Calculations with LDA in GPAW 26.7.0 provided the effective hole mass and band gap of the 7 crystals of two elements listed here. All calculations start from structures relaxed with PBEsol.

```
crystal,hole mass (mₑ),band gap (eV)
P2O5 (Fdd2),5.0,5.3
SiO2 (Ama2),3.8,6.4
BaO2 (I4/mmm),2.9,2.0
Ga2O3 (R-3c),1.4,2.7
P2Se5 (Fdd2),0.9,0.4
GeSe2 (I-42d),0.4,1.3
Si5Ge (P2/m),0.2,0.4
```

Among these crystals, the effective hole mass is largest for P2O5, at 5.0 mₑ, and smallest for Si5Ge, at 0.2 mₑ. As a tendency, the band gap is larger for the crystals with a larger effective hole mass.

The tendency fails for P2O5 and SiO2. Although P2O5 has the larger effective hole mass, 5.0 mₑ against 3.8 mₑ, its band gap of 5.3 eV is smaller than the 6.4 eV of SiO2. Of the crystals in the table, 4 contain oxygen. Their mean effective hole mass is 3.3 mₑ, while the others average 0.5 mₑ.